**Calculated band gap, mean nearest-neighbour distance and density of crystals that contain zinc**

The table lists the band gap, mean nearest-neighbour distance and density of 10 crystals that contain zinc, calculated with r2SCAN in the unnamed plane-wave code.

| crystal | band gap (eV) | mean nearest-neighbour distance (Å) | density (g/cm³) |
|---|---|---|---|
| ZnMoN2 (P6_3/mmc) | 0.48 | 2.130 | 8.0 |
| SrZnOsO4 (I4mm) | 0.00 | 1.980 | 7.5 |
| Ti2ZnSn (Pmmm) | 0.00 | 2.782 | 6.8 |
| Ca2Zn5Ni5 (P-3m1) | 0.00 | 2.532 | 6.5 |
| Zn7CdO8 (Amm2) | 0.89 | 1.981 | 5.9 |
| LiZn2O3 (C2/c) | 0.00 | 2.054 | 5.6 |
| MgTiZnSnO6 (R3) | 3.30 | 1.955 | 5.4 |
| Zn2CuAs2O8 (P-1) | 1.60 | 1.747 | 5.0 |
| ZnCd2S3 (Imm2) | 1.77 | 2.406 | 4.6 |
| Mg3Zn3SeS5 (P3m1) | 2.46 | 2.379 | 3.2 |

Mg3Zn3SeS5 marks the lower end of the density values with 3.2 g/cm³, and ZnMoN2 the upper end with 8.0 g/cm³. The table shows a tendency for the density to decrease as the band gap increases. The tendency does not hold between ZnMoN2 and Ca2Zn5Ni5: the band gap is 0.48 eV for ZnMoN2 and 0.00 eV for Ca2Zn5Ni5, but the density is 8.0 g/cm³ for ZnMoN2 and 6.5 g/cm³ for Ca2Zn5Ni5, so ZnMoN2 has the higher density.